This table gives mean nearest-neighbour distance and Fermi velocity for 11 crystals with the Heusler structure. The values are not measured. They were calculated with PBE, using Quantum ESPRESSO.

\begin{tabular}{lrr}
\hline
crystal & mean nearest-neighbour distance (Å) & mean Fermi velocity (×10⁵ m/s) \\
\hline
LiY2Al & 3.161 & 2.3 \\
LiAg2Pb & 2.967 & 9.8 \\
LiAg2Sn & 2.884 & 11.7 \\
LiAg2Ge & 2.785 & 9.9 \\
MnRh2Sn & 2.725 & 4.3 \\
CuRh2Sn & 2.692 & 5.0 \\
Zn2CuAu & 2.669 & 13.6 \\
MnNi2Sb & 2.627 & 4.3 \\
MnCo2Sb & 2.604 & 5.3 \\
AlNiCu2 & 2.506 & 7.8 \\
MnCo2Ge & 2.484 & 5.1 \\
\hline
\end{tabular}

There is no clear trend linking the mean nearest-neighbour distance to the Fermi velocity in this set of crystals. Consider the series LiAg2Ge 2.785 Å, LiAg2Sn 2.884 Å, LiAg2Pb 2.967 Å. One element is replaced by the next one down the same group, and each time the mean nearest-neighbour distance increases.